### Volume per atom, maximum zone-centre phonon frequency without LO shift and minimum optical phonon frequency of crystals that contain sulfur

The table lists the volume per atom, maximum zone-centre phonon frequency without LO shift and minimum optical phonon frequency of 16 crystals that contain sulfur. All values were calculated with PBEsol in VASP 6.6.1.

| crystal | structure | volume per atom (Å³) | max. phonon at Γ, no LO shift (cm⁻¹) | min. optical phonon at Γ (cm⁻¹) |
|---|---|---|---|---|
| FeAsS | P2_1/c | 13.88 | 471 | 142.75 |
| Fe2SbAsS2 | P-1 | 14.96 | 456 | 114.77 |
| BeSnS2 | P-4m2 | 20.91 | 512 | 95.30 |
| LaSF | P4/nmm | 18.41 | 335 | 90.04 |
| GaS | Pnnm | 20.03 | 388 | 65.52 |
| K6SeS2 | I4/mmm | 34.25 | 203 | 56.09 |
| KPt2S3 | R-3m | 22.82 | 356 | 50.21 |
| K2SnAs2S6 | P-3 | 25.30 | 387 | 49.33 |
| Zn3Se2S | P3m1 | 21.32 | 308 | 48.28 |
| MgCd3S4 | P-4m2 | 24.21 | 354 | 47.15 |
| RbKS | P4/nmm | 32.64 | 198 | 42.36 |
| MgMnCd2S4 | Pm | 23.23 | 327 | 41.62 |
| K2S | P6_3/mmc | 27.82 | 209 | 28.99 |
| Mg2Cd2HgS5 | R3m | 24.03 | 367 | 24.04 |
| Hg5Te4S | Imm2 | 32.59 | 239 | 17.86 |
| MgPb2S3 | Immm | 23.07 | 249 | −72.22 |

The minimum optical phonon frequency mostly runs against the volume per atom. A larger volume per atom usually comes with a lower minimum optical phonon frequency. K6SeS2 and MgPb2S3 go against this. Although K6SeS2 has the larger volume per atom of the two (34.25 Å³ and 23.07 Å³), its minimum optical phonon frequency of 56.09 cm⁻¹ is higher than the −72.22 cm⁻¹ of MgPb2S3. Negative values in the table are imaginary frequencies, written with a minus sign. Where one appears, the structure is not stable as given. These results say nothing about whether each crystal can actually be made. Some are known only from calculations.